## Table of minimum direct gap and electron affinity for films with (11-20) faces

The table listed the minimum direct gap and electron affinity of 12 films with (11-20) faces, calculated with LDA in SIESTA. Structural relaxation had been carried out earlier with a different method, PBEsol.

```
crystal,crystal structure,film,minimum direct gap (eV),electron affinity (eV)
Ga3In2P5(11-20),R3m,5.9 Å,0.598,5.0
Al2SbAs(11-20),R3m,8.4 Å,1.218,4.3
YCuTe2(11-20),P3m1,6.4 Å,0.844,4.1
InBAs2(11-20),R3m,5.7 Å,0.555,3.9
Hg3Te2Se(11-20),P3m1,4.5 Å,1.636,3.7
Ge3Sn(11-20),R3m,"6.3 Å, H-capped",1.384,3.6
Sc2AlInN4(11-20),R-3m,6.3 Å,0.704,3.6
MgTe(11-20),wurtzite,9.1 Å,2.768,3.3
Al2O3(11-20),R3m,6.0 Å,4.039,3.1
Zn2TeS(11-20),R3m,4.0 Å,3.009,3.0
Si3Ge(11-20),P3m1,"3.9 Å, H-capped",3.111,2.8
YAlO3(11-20),R-3c,5.3 Å,4.070,2.6
```

A larger minimum direct gap mostly went together with a smaller electron affinity. Not every crystal followed this tendency. Al2SbAs(11-20), with a minimum direct gap of 1.218 eV, had a larger minimum direct gap than InBAs2(11-20) (0.555 eV), yet its electron affinity of 4.3 eV was larger than the 3.9 eV of InBAs2(11-20).